## Crystals of space group Cm, computed static permittivity, Poisson's ratio and refractive index

Calculations with PBEsol in the unnamed plane-wave code gave static permittivity, Poisson's ratio and refractive index for 14 crystals of space group Cm. The results are listed below.

```
crystal       static relative permittivity  Poisson's ratio  long-wavelength refractive index
CuAg2Se3C3N3                          6.15            0.385                             2.076
CaMg5Se6                              7.22            0.380                             2.159
Mg4TeS3                               7.44            0.362                             2.150
Mg3Be2CdTe6                           9.07            0.327                             2.602
B4AsP3                                9.55            0.140                             3.067
Ga3InTe2S4                            9.67            0.223                             2.591
Al5GaAs3P3                           11.46            0.267                             3.054
Ga4AsP3                              13.30            0.241                             3.361
TaNbGa2O8                            14.88            0.343                             2.104
La4C4SO3                             17.31            0.388                             2.278
ScInO3                               18.68            0.364                             2.182
NbIn2SbO8                            30.55            0.392                             2.108
LuY2ScO6                             31.33            0.377                             2.073
Sc2AlIn2N5                           43.39            0.251                             2.930
```

Where the Poisson's ratio is higher, the refractive index is mostly lower. La4C4SO3 does not follow this. Its Poisson's ratio is higher than that of TaNbGa2O8, 0.388 against 0.343. Yet its refractive index is higher: 2.278 against 2.104. The mean Poisson's ratio is 0.216 for the 3 crystals that contain phosphorus. It is 0.345 for the rest. NbIn2SbO8 has the highest Poisson's ratio in the table, 0.392. The lowest Poisson's ratio belongs to B4AsP3, with 0.140.